Mean nearest-neighbour distance, density of states near the Fermi level and surface energy of films that contain nitrogen

The table lists the mean nearest-neighbour distance, density of states near the Fermi level and surface energy of 10 films that contain nitrogen. All values were calculated with r2SCAN in VASP.

| crystal | crystal structure | film | mean nearest-neighbour distance (Å) | DOS within 0.2 eV of the Fermi level (states/eV per atom) | surface energy (J/m²) |
|---|---|---|---|---|---|
| Ba2N(11-20) | R-3m | 9.9 Å | 2.53 | 0.418 | 0.33 |
| TiNbN2(001) | I4_1/amd | 8.6 Å | 2.11 | 0.432 | 1.41 |
| ZrTiN2(110) | P4/mmm | 4.4 Å | 2.12 | 0.535 | 1.48 |
| HfTi2CN2(010) | Imm2 | 8.7 Å | 2.09 | 0.281 | 1.59 |
| WMoN2(11-20) | P-6m2 | 5.7 Å | 2.09 | 0.322 | 1.96 |
| TiMo3N2(010) | Imm2 | 6.3 Å | 2.06 | 0.586 | 2.00 |
| HfTi3N2(010) | Amm2 | 6.9 Å | 2.06 | 0.709 | 2.35 |
| ZrTi2N3(10-10) | P-3m1 | 8.0 Å | 2.03 | 0.445 | 2.69 |
| Ti5MoN6(100) | C2/m | 4.5 Å | 2.05 | 0.694 | 2.97 |
| TaN(11-20) | WC type | 5.9 Å | 2.11 | 0.543 | 3.35 |

Of all entries, the mean nearest-neighbour distance of Ba2N(11-20) is largest (2.53 Å). That of ZrTi2N3(10-10) is smallest (2.03 Å). On the whole, the surface energy is lower in crystals whose mean nearest-neighbour distance is larger. The trend is not without exceptions.

One exception is TaN(11-20) compared with TiMo3N2(010): TaN(11-20) has the larger mean nearest-neighbour distance of the two (2.11 Å against 2.06 Å), yet its surface energy is higher (3.35 J/m² against 2.00 J/m²). The mean nearest-neighbour distance is almost equal for ZrTiN2(110) (2.12 Å) and TaN(11-20) (2.11 Å). The surface energy, however, is 1.48 J/m² for ZrTiN2(110) and 3.35 J/m² for TaN(11-20).